**Calculated outward shift of the neighbours, defect formation energy and maximum shift of a host atom of aluminium vacancies**

All values below come from SevenNet-0 calculations in SevenNet and give the outward shift of the neighbours, defect formation energy and maximum shift of a host atom of 9 aluminium vacancies.

| crystal | crystal structure | defect | mean outward shift of neighbours (Å) | defect formation energy (eV) | max. shift of a host atom (Å) |
|---|---|---|---|---|---|
| Al3GaO6 | Cm | Al vacancy (site 3 of 3), cell of 29 atoms | 0.27 | 12.3 | 0.47 |
| Al4Ni | R-3m | Al vacancy (3-fold site), cell of 34 atoms | -0.03 | 1.1 | 0.05 |
| Al2Ru | Fddd | Al vacancy, cell of 23 atoms | -0.09 | 0.5 | 0.31 |
| Al | hcp | Al vacancy, −2.4% biaxial strain in the (0001) plane, cell of 35 atoms | -0.03 | 0.6 | 0.03 |
| Al3NiRh2 | P-3m1 | Al vacancy (8-fold site), cell of 35 atoms | 0.02 | 2.1 | 0.06 |
| Al2O3 | R-3c | Al vacancy, cell of 39 atoms | 0.16 | 3.5 | 0.20 |
| VAl3 | I4/mmm | Al vacancy (site 2 of 2), cell of 35 atoms | -0.04 | 1.0 | 0.26 |
| AlFe2B2 | Cmmm | Al vacancy, cell of 24 atoms | -0.07 | 2.0 | 0.07 |
| Al3In | I4/mmm | Al vacancy (site 1 of 2), cell of 35 atoms | -0.03 | -0.1 | 0.62 |

As a rule, where the outward shift of the neighbours is larger, the defect formation energy is higher too. Not every pair follows the rule. The outward shift of the neighbours of the Al vacancy in Al is larger than that of the Al vacancy in AlFe2B2, -0.03 Å against -0.07 Å, yet its defect formation energy, 0.6 eV, is lower than that of the Al vacancy in AlFe2B2, 2.0 eV. Of all entries, the Al vacancy in Al2Ru shows the smallest outward shift of the neighbours, -0.09 Å, and the Al vacancy in Al3GaO6 the largest outward shift of the neighbours, 0.27 Å. Each defect is neutral. Atoms removed or added are exchanged with the pure elements.